The table below lists the change in volume per atom, substitution energy, maximum gap near the Fermi level and maximum atomic spin moment of 7 bismuth-doped crystals. All values were calculated with PBEsol in the unnamed plane-wave code.

```
crystal  crystal structure                      defect  change in volume (%)  substitution energy (eV)  max. gap near the Fermi level (eV)  max. spin moment of an atom (μB)
MgVO3                 Cmcm  Bi-doped, cell of 40 atoms                −0.946                      4.04                               1.290                              0.77
MgSe              wurtzite  Bi-doped, cell of 48 atoms                 1.709                      3.55                               1.647                              0.33
CaF2              fluorite  Bi-doped, cell of 24 atoms                 4.208                      7.99                               5.471                              0.30
SiO2                P3_221  Bi-doped, cell of 27 atoms                 6.848                      7.32                               4.256                              0.24
GeS2                  Fdd2  Bi-doped, cell of 36 atoms                −4.999                      1.38                               1.479                              0.20
GeO2                P3_121  Bi-doped, cell of 27 atoms                 5.228                      3.33                               1.878                              0.19
Si3SnO8               Immm  Bi-doped, cell of 48 atoms                 1.993                      4.52                               1.587                              0.13
```

Crystals with a larger maximum gap near the Fermi level tend to have a larger change in volume per atom as well. Compare Bi-doped MgSe with Bi-doped Si3SnO8: although Bi-doped MgSe has the larger maximum gap near the Fermi level, 1.647 eV as opposed to 1.587 eV, its change in volume per atom (1.709 %) is smaller than that of Bi-doped Si3SnO8 (1.993 %). In the change in volume per atom column, the top value is found for Bi-doped SiO2 and the bottom value for Bi-doped GeS2, 6.848 % and −4.999 % respectively.

The defect energies are given for neutral defects, with atoms exchanged with the pure elements.